The table below lists the mean nearest-neighbour distance, density of states near the Fermi level and formation energy of 10 crystals that contain carbon, all calculated with LDA in SIESTA 5.4.2.

\begin{tabular}{lrrrr}
\hline
crystal & structure & mean nearest-neighbour distance (Å) & DOS within 0.2 eV of the Fermi level (states/eV per atom) & formation energy (eV/atom) \\
\hline
Ti2Ru2CN & I-4m2 & 2.023 & 0.7 & -0.613 \\
TaVCN & P3m1 & 2.118 & 0.6 & -1.009 \\
V2C & CdI2 type & 1.996 & 0.5 & -0.535 \\
TaC & P6\_3/mmc & 2.114 & 0.4 & -0.503 \\
Ta2NbW2C5 & C2/m & 2.168 & 0.4 & -0.381 \\
Nb4SiCN2 & C2/m & 2.182 & 0.4 & -0.974 \\
Hf2TiWC4 & C2/m & 2.186 & 0.3 & -0.828 \\
Si2C & I4\_1/amd & 1.910 & 0.2 & 0.174 \\
Ge4C & Imma & 2.259 & 0.2 & 0.650 \\
Ge6SnC & P3m1 & 2.296 & 0.1 & 0.284 \\
\hline
\end{tabular}

The highest formation energy belongs to Ge4C (0.650 eV/atom) and the lowest to TaVCN (-1.009 eV/atom). Sort the crystals by density of states near the Fermi level, and their formation energies mostly run the other way. The trend does not hold for Ti2Ru2CN and Nb4SiCN2. The density of states near the Fermi level of Ti2Ru2CN (0.7 states/eV per atom) exceeds that of Nb4SiCN2 (0.4 states/eV per atom), while the formation energy of Ti2Ru2CN (-0.613 eV/atom) is higher than the -0.974 eV/atom of Nb4SiCN2. Compare V2C with Hf2TiWC4 and the rule fails again. The density of states near the Fermi level is higher for V2C, 0.5 states/eV per atom rather than 0.3 states/eV per atom. The formation energy, however, is higher for V2C: -0.535 eV/atom, where Hf2TiWC4 has -0.828 eV/atom. The 3 crystals that contain nitrogen have a mean formation energy of -0.865 eV/atom, while the others average -0.163 eV/atom.

These calculations do not show whether all of these crystals can actually be made, and some of them exist only on paper.